## Films that contain lutetium compared by work function and density of states near the Fermi level

This table holds work function and density of states near the Fermi level for 12 films that contain lutetium. The values come from PBE calculations in CP2K. Before these calculations, each structure was relaxed with PBEsol.

| crystal | crystal structure | film | work function (eV) | DOS within 0.2 eV of the Fermi level (states/eV per atom) |
|---|---|---|---|---|
| LuOs2Si2(100) | I4/mmm | 8.2 Å | 4.5 | 0.848 |
| LuNi4As2(001) | P4_2/mnm | 9.3 Å | 4.2 | 0.787 |
| LuNi2B2C(100) | I4/mmm | 5.1 Å | 4.1 | 0.522 |
| LuYMgAl(110) | F-43m | 5.1 Å | 3.7 | 1.410 |
| Lu2Al2SiGe(100) | Imm2 | 7.9 Å | 3.5 | 0.433 |
| LuScPt3Si2(010) | – | 9 Å, Lu at the surface | 3.4 | 0.468 |
| La2Lu3(0001) | – | 13 Å, La at the surface | 3.3 | 1.782 |
| LuZrHf2(11-20) | P-6m2 | 9.7 Å | 3.0 | 1.055 |
| LuSe(110) | rock salt | 3.9 Å | 3.0 | 0.981 |
| LuY(10-10) | R-3m | 4.0 Å | 3.0 | 2.365 |
| LuYS2(001) | – | 11 Å, Y at the surface | 2.5 | 0.467 |
| LuS(001) | rock salt | 10.6 Å | 2.3 | 0.452 |

The work function does not follow the density of states near the Fermi level in any clear way here. For LuScPt3Si2(010) and LuYS2(001), the density of states near the Fermi level is close (0.468 states/eV per atom, 0.467 states/eV per atom), while the work function is not (3.4 eV, 2.5 eV). The work function ranges from 2.3 eV for LuS(001) to 4.5 eV for LuOs2Si2(100).